### Table of maximum zone-centre phonon frequency without LO shift, volume per atom and minimum optical phonon frequency for crystals of space group Cmcm

Calculations with MACE-MPA-0 in MACE 0.3.16 yield the maximum zone-centre phonon frequency without LO shift, volume per atom and minimum optical phonon frequency of 10 crystals of space group Cmcm, which the table collects.

```
crystal,"max. phonon at Γ, no LO shift (cm⁻¹)",volume per atom (Å³),min. optical phonon at Γ (cm⁻¹)
CsBaI3,103,54.98,20.54
ZrPb2,135,25.36,30.82
NaCu2Br3,196,27.33,-33.32
AlPtRu,278,14.34,54.27
CaFeSO,580,16.92,-101.66
MgAs2O5,678,12.26,-163.93
NiB,694,7.94,195.39
NaMgPO3,794,12.77,-604.66
FeAsO4,813,12.32,124.45
MgVO3,939,14.60,98.88
```

The volume per atom and the maximum zone-centre phonon frequency without LO shift mostly move in opposite directions: crystals with a larger volume per atom usually show a lower maximum zone-centre phonon frequency without LO shift. Compare MgVO3 and MgAs2O5: the first has the larger volume per atom, 14.60 Å³ against 12.26 Å³, but its maximum zone-centre phonon frequency without LO shift is higher, 939 cm⁻¹ against 678 cm⁻¹. FeAsO4 and NiB form a second exception: FeAsO4 has the larger volume per atom (12.32 Å³ against 7.94 Å³), yet its maximum zone-centre phonon frequency without LO shift is higher (813 cm⁻¹ against 694 cm⁻¹).

In the table, an imaginary phonon frequency is given as a negative number. A mode of this kind means that the structure, as given, is unstable.